Crystals of space group Pm-3m that contain antimony: density and volume per atom

Each row is one of 8 crystals of space group Pm-3m that contain antimony. The columns give the density and volume per atom. These are calculated values, obtained with MACE-MPA-0 in MACE.

```
crystal,density (g/cm³),volume per atom (Å³)
Y4BiSb3,6.32,30.543
Y3SbC,5.70,23.320
MnNi2Sb,8.38,14.564
Sr3SbN,4.69,28.253
Pb3SbN,9.57,26.286
Li12Bi3Sb,4.64,18.619
Ca3SbN,3.68,23.074
Ba3SbN,5.36,33.925
```

Knowing the density of a crystal here does not help predict its volume per atom. Density equals mean atomic mass over volume per atom. If the mass is in u and the volume in Å³, the factor 1.6605 gives g/cm³. Pb3SbN has the highest density in the table, 9.57 g/cm³. Ca3SbN has the lowest density, 3.68 g/cm³. In the series Ca3SbN 3.68 g/cm³, Sr3SbN 4.69 g/cm³, Ba3SbN 5.36 g/cm³, one element moves down its group. The density rises at each step. A similar density does not mean a similar volume per atom. Sr3SbN and Li12Bi3Sb have 4.69 g/cm³ and 4.64 g/cm³, but 28.253 Å³ and 18.619 Å³.